### Table: energy above the bulk and mean nearest-neighbour distance of single layers that contain oxygen

Each row of the table is one of 15 single layers that contain oxygen. The columns hold energy above the bulk and mean nearest-neighbour distance, and these were computed in SevenNet with SevenNet-l3i5+D3(BJ).

| crystal | energy above the bulk (J/m²) | mean nearest-neighbour distance (Å) |
|---|---|---|
| LaIO | 0.29 | 2.75 |
| MgSn3O4 | 0.37 | 2.12 |
| PtO2 | 0.65 | 2.05 |
| VOF | 0.58 | 2.02 |
| LuBiS2O | 0.73 | 2.44 |
| Tl2O | 0.40 | 2.57 |
| HfO2 | 0.39 | 2.11 |
| YIO | 0.28 | 2.62 |
| SnO2 | 0.32 | 2.12 |
| ZnSn5O6 | 0.40 | 2.15 |
| CeZrS2O2 | 0.31 | 2.36 |
| Sb2Te2O | 0.47 | 2.51 |
| V2WMoO10 | 0.73 | 1.75 |
| AsPO4 | 0.81 | 1.60 |
| ZnI2O6 | 0.76 | 1.84 |

AsPO4 has the highest energy above the bulk in the table, 0.81 J/m². At the other end, YIO has the lowest energy above the bulk, 0.28 J/m². On the whole, a higher energy above the bulk goes with a smaller mean nearest-neighbour distance in this table. A few crystals may not follow this. Not every pair fits. Compare LuBiS2O (energy above the bulk 0.73 J/m², mean nearest-neighbour distance 2.44 Å) with HfO2 (energy above the bulk 0.39 J/m², mean nearest-neighbour distance 2.11 Å). The energy above the bulk is higher for LuBiS2O, and yet the mean nearest-neighbour distance is larger. For the energy above the bulk, a mean of 0.36 J/m² holds for the 3 crystals that contain tin, and a mean of 0.53 J/m² for the others.